Results for crystals that contain indium: density and density of states near the Fermi level

The values of density and density of states near the Fermi level shown here for 10 crystals that contain indium were obtained from calculations with PBE, run in GPAW.

| crystal | structure | density (g/cm³) | DOS within 0.2 eV of the Fermi level (states/eV per atom) |
|---|---|---|---|
| In2Au3 | P-3m1 | 12.4 | 0.293 |
| In2Pb | cubic Laves | 8.3 | 0.504 |
| In2TeN | R-3m | 7.4 | 0.388 |
| V6AlIn | Pm-3 | 6.3 | 1.683 |
| InTlAsCl | Fmmm | 6.0 | 0.182 |
| InAuS2 | P3m1 | 5.9 | 0.187 |
| InGeB4 | Pmmm | 5.7 | 0.295 |
| InBSbAs | P3m1 | 5.7 | 0.054 |
| GaInSbP | P3m1 | 5.0 | 0.154 |
| Ga2InSbP2 | P3m1 | 4.7 | 0.128 |

The density of states near the Fermi level ranges from 0.054 states/eV per atom for InBSbAs to 1.683 states/eV per atom for V6AlIn. As a rule, though not without exceptions, the density of states near the Fermi level is higher for crystals whose density is higher. The tendency does not hold for In2Au3 and V6AlIn. Although the density of In2Au3 is higher (12.4 g/cm³ compared with 6.3 g/cm³), its density of states near the Fermi level of 0.293 states/eV per atom is lower than the 1.683 states/eV per atom of V6AlIn. The same kind of deviation appears for InTlAsCl and InGeB4. With 6.0 g/cm³, InTlAsCl has the higher density of the two (against 5.7 g/cm³ for InGeB4), and yet its density of states near the Fermi level of 0.182 states/eV per atom is lower than the value of 0.295 states/eV per atom for InGeB4.